The table below lists the mean nearest-neighbour distance, band gap and electron affinity of 8 sheets that contain selenium, all calculated with optB86b-vdW in VASP 6.6.1.

\begin{tabular}{lrrrr}
\hline
crystal & form & mean nearest-neighbour distance (Å) & band gap (eV) & electron affinity (eV) \\
\hline
BiSbTeSe2 & single layer & 2.91 & 0.88 & 4.880 \\
InBiTeSe2 & single layer & 2.89 & 0.42 & 5.014 \\
Sc2Te2Se & single layer & 2.83 & 0.25 & 5.091 \\
SnSe & 2 layers & 2.74 & 0.77 & 3.688 \\
InSe & turned 180°, Se over a hollow & 2.67 & 0.94 & 4.837 \\
GeSe & single layer & 2.55 & 1.07 & 3.509 \\
WSe2 & 3 layers & 2.54 & 1.16 & 3.938 \\
WMoSe4 & single layer & 2.54 & 1.51 & 3.874 \\
\hline
\end{tabular}

- Of the crystals in the table, WMoSe4 has the largest band gap (1.51 eV) and Sc2Te2Se the smallest band gap (0.25 eV).
- As a rough guide, the crystals whose band gap is larger are mostly the ones whose mean nearest-neighbour distance is smaller.
- Compare BiSbTeSe2 with Sc2Te2Se: the band gap is 0.88 eV for BiSbTeSe2 and 0.25 eV for Sc2Te2Se, so BiSbTeSe2 has the larger band gap. Even so, its mean nearest-neighbour distance of 2.91 Å is larger than the 2.83 Å of Sc2Te2Se.
- Among the 3 crystals that contain tellurium, the band gap averages 0.52 eV, while the other crystals average 1.09 eV.